For 12 crystals of space group R-3m, the table gives elastic constant C33, elastic constant C11 and shear modulus. Everything in it was computed with EAM in LAMMPS. The mean atomic mass column comes straight from the formula, not from the calculations.

| crystal | C33 (GPa) | C11 (GPa) | shear modulus (GPa) | mean atomic mass (u) |
|---|---|---|---|---|
| Cu6Au | 236 | 158 | 25 | 83 |
| Cu3Ag2 | 199 | 158 | 31 | 81 |
| FeCu | 243 | 216 | 35 | 60 |
| FeNi4Au2 | 229 | 195 | 41 | 98 |
| Ta6Co7 | 286 | 257 | 51 | 115 |
| Zr2Ta3 | 236 | 240 | 54 | 145 |
| Co3Pd2 | 301 | 287 | 62 | 78 |
| Co5Cu3 | 283 | 269 | 62 | 61 |
| CoNiPt2 | 326 | 327 | 63 | 127 |
| Co2NiCu | 296 | 280 | 68 | 60 |
| Ni6Pt | 306 | 298 | 72 | 78 |
| Co3AgW2 | 339 | 342 | 79 | 109 |

Broadly, the crystals with a higher elastic constant C33 are the ones with a higher elastic constant C11, though there are exceptions. A case that breaks the pattern is Cu6Au. Its elastic constant C33 is higher than that of FeNi4Au2 (236 GPa vs. 229 GPa), and still its elastic constant C11 is lower, 158 GPa against 195 GPa for FeNi4Au2.